The following table summarises calculated Young's modulus, transverse speed of sound and density for 6 crystals of space group Pm that contain germanium, obtained with SevenNet-l3i5 in SevenNet 0.13.0.

```
crystal,Young's modulus (GPa),transverse speed of sound (km/s),density (g/cm³)
Ni6Ir2Si3Ge,115.31,2.02,10.110
Ni3IrSi3Ge,132.14,2.41,8.277
Ti4Ni4SiGe3,154.05,2.92,6.728
Ti4Ni4Si3Ge,170.30,3.27,6.010
ZrHfGeSnO8,237.73,3.69,6.735
Si2GeSnO8,346.65,5.02,5.480
```

At 10.110 g/cm³, the density of Ni6Ir2Si3Ge is highest among these crystals, and at 5.480 g/cm³, that of Si2GeSnO8 is lowest. In these crystals, a higher transverse speed of sound generally goes along with a lower density. The trend does not hold for every pair. For ZrHfGeSnO8 the transverse speed of sound is 3.69 km/s, higher than the 2.92 km/s of Ti4Ni4SiGe3, but the density of ZrHfGeSnO8 is 6.735 g/cm³, which is higher than the 6.728 g/cm³ found for Ti4Ni4SiGe3.